Here are 10 crystals of space group R3m that contain oxygen with their band gap, formation energy and volume per atom. These values come from r2SCAN calculations run in the unnamed plane-wave code. The mean atomic mass column needs no calculation at all, since the formula fixes it.

| crystal | band gap (eV) | formation energy (eV/atom) | mean atomic mass (u) | volume per atom (Å³) |
|---|---|---|---|---|
| SrZrO2 | 0.52 | −2.621 | 52.71 | 19.15 |
| BaSrNb6O12 | 0.00 | −2.407 | 48.72 | 12.16 |
| RbLiTaNbO6 | 3.02 | −2.752 | 46.23 | 12.91 |
| CuAg3SO | 0.93 | −0.200 | 72.54 | 19.86 |
| Ga2O3 | 2.70 | −2.001 | 37.49 | 10.19 |
| ZnAlInO4 | 2.41 | −2.290 | 38.74 | 11.18 |
| TiWCO | 0.00 | −1.191 | 64.93 | 10.51 |
| GaInGeO4 | 1.57 | −1.535 | 45.88 | 13.24 |
| KLiBi2O6 | 0.00 | −0.959 | 56.00 | 14.86 |
| Zn3GaInO6 | 1.56 | −1.789 | 43.33 | 11.74 |

There is a general tendency for the mean atomic mass to be lower when the band gap is larger, but it is a tendency, not a strict rule. CuAg3SO and BaSrNb6O12 go against the trend. The band gap is larger for CuAg3SO (0.93 eV versus 0.00 eV), but the mean atomic mass of CuAg3SO (72.54 u) is higher than that of BaSrNb6O12 (48.72 u). Another exception: RbLiTaNbO6 has a larger band gap than ZnAlInO4 (3.02 eV against 2.41 eV), but its mean atomic mass is higher, 46.23 u compared with 38.74 u.